# Crystals of space group P3m1: calculated minimum direct gaps

The minimum direct gaps of 17 crystals of space group P3m1 have been calculated with revTPSS, using VASP. The results are collected in the following table. The structures used here had been relaxed beforehand with PBEsol. The mean atomic mass is included for reference and follows from the formula rather than from the calculations.

| crystal | minimum direct gap (eV) | mean atomic mass (u) |
|---|---|---|
| ScBN2 | 2.0 | 20.9 |
| GaAlN2 | 2.6 | 31.2 |
| AlBN2 | 5.0 | 16.5 |
| MgZn2SeS2 | 2.0 | 49.7 |
| LaInO3 | 1.7 | 60.3 |
| SiGe3 | 0.3 | 61.5 |
| Si3SnO8 | 3.5 | 27.6 |
| Al3SbAsP | 0.9 | 51.4 |
| Zn2SeS | 1.8 | 60.4 |
| Cd2PI | 0.3 | 95.7 |
| HfSi2SnO8 | 3.3 | 40.1 |
| In2AsP | 0.3 | 83.9 |
| Si3GeO8 | 5.1 | 23.7 |
| MgGeN2 | 0.2 | 31.2 |
| Al2GaP3 | 2.2 | 36.1 |
| Al2GaAs3 | 1.3 | 58.1 |
| Al2GaSb3 | 0.7 | 81.5 |

The largest minimum direct gap in the table is found for Si3GeO8 (5.1 eV), the smallest for MgGeN2 (0.2 eV). Crystals with a higher mean atomic mass tend to have a smaller minimum direct gap. An exception is found in Zn2SeS and MgGeN2: the mean atomic mass of Zn2SeS is higher (60.4 u against 31.2 u), yet its minimum direct gap is larger (1.8 eV against 0.2 eV). The minimum direct gap is seen to fall at every step of the series Al2GaP3 2.2 eV, Al2GaAs3 1.3 eV, Al2GaSb3 0.7 eV, in which a single element is replaced by the next one down its group. A mean minimum direct gap of 3.4 eV is found for the 4 crystals that contain oxygen, compared with 1.5 eV for the rest.